Table of estimated Vickers hardness, elastic constant C11 and elastic constant C12, crystals of three elements

Listed: estimated Vickers hardness, elastic constant C11 and elastic constant C12 of 10 crystals of three elements. All values were calculated with PET-MAD-S 1.6 in UPET.

```
crystal	structure	estimated Vickers hardness (GPa)	C11 (GPa)	C12 (GPa)
B6P5N	P31m	26.34	436.75	78.8
Ge5SnN8	R-3m	23.34	452.92	119.4
Al2PN	P-4m2	10.23	240.20	63.2
Ga7AsP6	R3m	7.27	148.81	44.2
Al4As3P	R3m	6.22	133.83	43.2
Al7As6P	R3	6.16	132.02	42.7
Ga2BSb3	P3m1	5.75	111.12	33.4
AlIn5P6	P3m1	4.92	113.50	51.1
GaInAs2	P3m1	4.78	100.95	40.7
Ga2InSb3	P3m1	3.77	81.21	27.4
```

The elastic constant C12 ranges from 27.4 GPa for Ga2InSb3 to 119.4 GPa for Ge5SnN8. As a rule, the elastic constant C11 rises with the elastic constant C12 in this table.

AlIn5P6 and Al4As3P run against this. AlIn5P6 has the higher elastic constant C12 (51.1 GPa against 43.2 GPa), but its elastic constant C11, 113.50 GPa, is lower than the 133.83 GPa of Al4As3P. The 3 crystals that contain nitrogen have a mean elastic constant C12 of 87.1 GPa, the others one of 40.4 GPa.